### Table of minimum direct gap, energy above the bulk and electron affinity for sheets that contain sulfur

This page lists the minimum direct gap, energy above the bulk and electron affinity of 15 sheets that contain sulfur. I calculated all values with rev-vdW-DF2 in Quantum ESPRESSO 7.5.

| crystal | form | minimum direct gap (eV) | energy above the bulk (J/m²) | electron affinity (eV) |
|---|---|---|---|---|
| SnSO4 | 2 layers | 3.869 | 0.766 | 4.4 |
| GaS | single layer | 2.598 | 0.263 | 4.0 |
| WS2 | single layer | 1.885 | 0.370 | 4.0 |
| PdS2 | single layer | 1.654 | 0.415 | 4.5 |
| ZrS2 | single layer | 1.633 | 0.323 | 5.5 |
| CdSnP2S6 | 3 layers | 1.598 | 0.272 | 4.3 |
| GaSBr | 2 layers | 1.432 | 0.250 | 5.2 |
| Sn2SbS2I3 | single layer | 1.212 | 0.324 | 4.5 |
| Zr2Hf3S10 | 2 layers | 1.103 | 0.329 | 5.5 |
| Hf2TiS6 | 2 layers | 1.081 | 0.342 | 5.7 |
| PtSnS4 | 3 layers | 1.040 | 0.309 | 5.3 |
| HfS2 | 4 layers | 1.023 | 0.301 | 6.2 |
| SrBiS2F | single layer | 0.846 | 0.561 | 4.6 |
| Hf4TiSnS12 | single layer | 0.464 | 0.311 | 6.1 |
| Sb2S3 | 3 layers | 0.399 | 0.312 | 5.4 |

Crystals with a larger minimum direct gap mostly have a smaller electron affinity, though not in every case. One case against the trend: for ZrS2 the minimum direct gap is 1.633 eV and the electron affinity is 5.5 eV, for SrBiS2F the minimum direct gap is 0.846 eV and the electron affinity is 4.6 eV. The larger minimum direct gap here comes with the larger electron affinity. I would not tell PdS2 and ZrS2 apart by minimum direct gap (1.654 eV and 1.633 eV), but their electron affinity values, 4.5 eV and 5.5 eV, differ clearly. The largest minimum direct gap in the table belongs to SnSO4 (3.869 eV), the smallest to Sb2S3 (0.399 eV).